The formation energy and lattice parameter a of crystals of space group F-43m that contain germanium

In the following table you will find 7 crystals of space group F-43m that contain germanium together with their formation energy and lattice parameter a. All of these numbers were calculated with PBE in SIESTA 5.4.2.

| crystal | formation energy (eV/atom) | a (Å) |
|---|---|---|
| LiIn2Ge | -0.02 | 7.1913 |
| LiCd2Ge | -0.09 | 6.8104 |
| LiMg2Ge | -0.15 | 6.7600 |
| MnCoNiGe | -0.19 | 5.8004 |
| Ca2LiGe | -0.22 | 7.3212 |
| Li2CuGe | -0.31 | 6.0109 |
| Mg4SiGeO8 | -2.50 | 8.2855 |

Knowing the formation energy of a crystal in this table tells me little about its lattice parameter a.